### Results for crystals that contain aluminium: Young's modulus and volume per atom

The values in this table come from EAM calculations in LAMMPS and cover the Young's modulus and volume per atom of 10 crystals that contain aluminium. The mean atomic mass in the table follows from the formula and is not a calculated result.

```
crystal     structure  Young's modulus (GPa)  volume per atom (Å³)  mean atomic mass (u)
AlAgPt2W12       P2/m                    339                  16.7                170.69
AlW2Mo3            Pm                    254                  16.2                113.75
AlCoNiPt         Pmm2                    127                  13.1                 84.92
AlCo3Cu4         P3m1                    106                  12.0                 57.25
AlCuAg2          C2/c                    105                  15.8                 76.57
Ti3Al2Cu         P2/m                     87                  16.4                 43.52
AlCu2Ag2         Immm                     87                  15.2                 73.96
Al7Co            C2/m                     73                  15.3                 30.98
TaAl6Cu        P4/mmm                     68                  16.0                 50.80
Ti2Al3           R-3m                     57                  17.3                 35.34
```

- Of all entries, AlAgPt2W12 reaches the highest Young's modulus (339 GPa), while Ti2Al3 shows the lowest (57 GPa).
- Ranking the crystals by Young's modulus and by mean atomic mass gives broadly similar orders, with a higher Young's modulus usually meaning a higher mean atomic mass.
- AlCo3Cu4 departs from this tendency: its Young's modulus is higher than that of AlCuAg2 (106 GPa against 105 GPa), yet its mean atomic mass is lower (57.25 u against 76.57 u).